Crystals that contain cadmium: minimum direct gap and mean nearest-neighbour distance

For 15 crystals that contain cadmium, the minimum direct gap and mean nearest-neighbour distance were calculated with OFR2 using VASP 6.6.1, and the results are collected in the table below. The mean atomic mass is not a result of the calculations. It follows directly from the chemical formula.

```json
[
  {"crystal": "CdPb2SeS2", "structure": "P-3m1", "mean atomic mass (u)": 111.7, "minimum direct gap (eV)": 0.9, "mean nearest-neighbour distance (Å)": 2.869},
  {"crystal": "CdSe", "structure": "P4_2/mnm", "mean atomic mass (u)": 95.7, "minimum direct gap (eV)": 0.9, "mean nearest-neighbour distance (Å)": 2.612},
  {"crystal": "CdSe", "structure": "wurtzite", "mean atomic mass (u)": 95.7, "minimum direct gap (eV)": 0.8, "mean nearest-neighbour distance (Å)": 2.637},
  {"crystal": "CdSe", "structure": "zinc blende", "mean atomic mass (u)": 95.7, "minimum direct gap (eV)": 0.7, "mean nearest-neighbour distance (Å)": 2.636},
  {"crystal": "Mg2Zn2CdTe5", "structure": "I-4m2", "mean atomic mass (u)": 93.0, "minimum direct gap (eV)": 1.7, "mean nearest-neighbour distance (Å)": 2.695},
  {"crystal": "Cd6SeS5", "structure": "P3m1", "mean atomic mass (u)": 76.1, "minimum direct gap (eV)": 0.9, "mean nearest-neighbour distance (Å)": 2.538},
  {"crystal": "InCdPS", "structure": "R3m", "mean atomic mass (u)": 72.6, "minimum direct gap (eV)": 0.8, "mean nearest-neighbour distance (Å)": 2.525},
  {"crystal": "CdS", "structure": "P6_3mc", "mean atomic mass (u)": 72.2, "minimum direct gap (eV)": 1.2, "mean nearest-neighbour distance (Å)": 2.533},
  {"crystal": "CdS", "structure": "wurtzite", "mean atomic mass (u)": 72.2, "minimum direct gap (eV)": 1.3, "mean nearest-neighbour distance (Å)": 2.530},
  {"crystal": "Mg2Zn2CdSe5", "structure": "I-4m2", "mean atomic mass (u)": 68.7, "minimum direct gap (eV)": 1.7, "mean nearest-neighbour distance (Å)": 2.501},
  {"crystal": "ScCdPS", "structure": "R3m", "mean atomic mass (u)": 55.1, "minimum direct gap (eV)": 2.2, "mean nearest-neighbour distance (Å)": 2.488},
  {"crystal": "CdSiP2", "structure": "I-42d", "mean atomic mass (u)": 50.6, "minimum direct gap (eV)": 1.4, "mean nearest-neighbour distance (Å)": 2.328},
  {"crystal": "AlCdPS", "structure": "R3m", "mean atomic mass (u)": 50.6, "minimum direct gap (eV)": 2.0, "mean nearest-neighbour distance (Å)": 2.363},
  {"crystal": "Mg2Zn2CdS5", "structure": "I-4m2", "mean atomic mass (u)": 45.2, "minimum direct gap (eV)": 2.3, "mean nearest-neighbour distance (Å)": 2.383},
  {"crystal": "CdCN2", "structure": "R-3m", "mean atomic mass (u)": 38.1, "minimum direct gap (eV)": 2.3, "mean nearest-neighbour distance (Å)": 1.523}
]
```

The mean nearest-neighbour distance ranges from 1.523 Å for CdCN2 to 2.869 Å for CdPb2SeS2. The mean atomic mass and the mean nearest-neighbour distance broadly move together. A crystal with a higher mean atomic mass will usually have a larger mean nearest-neighbour distance, though not always. CdSe (P4_2/mnm) and Mg2Zn2CdTe5 go against this tendency. The mean atomic mass is higher for CdSe (P4_2/mnm) (95.7 u) than for Mg2Zn2CdTe5 (93.0 u), whereas the mean nearest-neighbour distance of CdSe (P4_2/mnm), 2.612 Å, is smaller than that of Mg2Zn2CdTe5, 2.695 Å. The mean nearest-neighbour distance increases steadily along the series Mg2Zn2CdS5 2.383 Å, Mg2Zn2CdSe5 2.501 Å, Mg2Zn2CdTe5 2.695 Å, in which a single element is replaced by the next one down its group.